The mean nearest-neighbour distance, minimum direct gap and formation energy of crystals of space group P-3m1

For 15 crystals of space group P-3m1, the mean nearest-neighbour distance, minimum direct gap and formation energy were calculated with PBE in VASP 6.6.1, and the results are collected in the following table. Unlike the other quantities, the mean atomic mass follows from the formula and is not a calculated result.

| crystal | mean nearest-neighbour distance (Å) | mean atomic mass (u) | minimum direct gap (eV) | formation energy (eV/atom) |
|---|---|---|---|---|
| BaSr2MgSi2O8 | 1.8695 | 37 | 4.9 | -2.9926 |
| LaYAl2O6 | 1.9595 | 38 | 3.6 | -3.1612 |
| Al2GaN3 | 2.0619 | 28 | 2.7 | -0.8030 |
| LuScF6 | 2.1512 | 42 | 5.8 | -3.9687 |
| Cs3Ta2NbO9 | 2.2424 | 67 | 1.7 | -2.3454 |
| Ca2PbF6 | 2.3912 | 45 | 5.0 | -3.4003 |
| Ca2HN | 2.4770 | 24 | 1.8 | -0.7208 |
| Ca2NCl | 2.5879 | 32 | 2.3 | -1.5099 |
| Na2ZrWCl6 | 2.6165 | 53 | 0.5 | -1.1324 |
| Cs2GaAgCl6 | 2.7066 | 66 | 2.4 | -1.3864 |
| KAuBr2 | 3.0392 | 99 | 1.0 | -0.7832 |
| RbAgBr2 | 3.0934 | 88 | 2.3 | -1.0540 |
| Pb3Te2Se | 3.2027 | 159 | 0.7 | -0.4596 |
| CdSnPb4Te6 | 3.2105 | 152 | 0.7 | -0.3668 |
| K3BrCl2 | 3.3321 | 45 | 4.6 | -1.8498 |

The values of the mean nearest-neighbour distance extend from 1.8695 Å, obtained for BaSr2MgSi2O8, up to 3.3321 Å, obtained for K3BrCl2. The mean atomic mass tends to be higher where the mean nearest-neighbour distance is larger. The tendency does not hold for Ca2HN and LaYAl2O6. Here Ca2HN has the larger mean nearest-neighbour distance (2.4770 Å, against 1.9595 Å for LaYAl2O6), but its mean atomic mass, 24 u, is lower than the 38 u found for LaYAl2O6.